Calculated density of states near the Fermi level and distance to the site's neighbours of point defects in crystals that contain selenium

For 10 point defects in crystals that contain selenium, the density of states near the Fermi level and distance to the site's neighbours come from calculations with PBEsol in GPAW 26.7.0. The table collects them.

```
crystal      crystal structure                      defect  DOS within 0.4 eV of the Fermi level (states/eV per atom)  mean distance to neighbours (Å)
ZrHf2Te3Se3                  –             11.1% As, sheet                                                        0.2                             2.62
Cu3Se2                    Cmm2  Br-doped, cell of 30 atoms                                                        0.4                             2.87
KCu4Se3                 P4/mmm  Cs-doped, cell of 32 atoms                                                        0.5                             3.47
TaSe2                        –             4.17% Cl, sheet                                                        0.6                             2.56
CdSnSe2                 P4/mmm  Ga-doped, cell of 32 atoms                                                        0.2                             2.97
GaInSe2                 P4/mmm                      25% Si                                                        0.4                             2.74
SnTeSe                       –               25% As, sheet                                                        0.4                             2.68
RbSr3AsSe2              P4/mmm  Te-doped, cell of 28 atoms                                                        0.2                             3.31
TiSe2                        –             8.33% Sc, sheet                                                        0.3                             2.64
NbSeS                        –               25% Bi, sheet                                                        0.4                             2.78
```

Across these crystals, the distance to the site's neighbours says little about the density of states near the Fermi level. Cs-doped KCu4Se3 has the largest distance to the site's neighbours in the table, 3.47 Å. TaSe2 with 4.17% Cl has the smallest, 2.56 Å.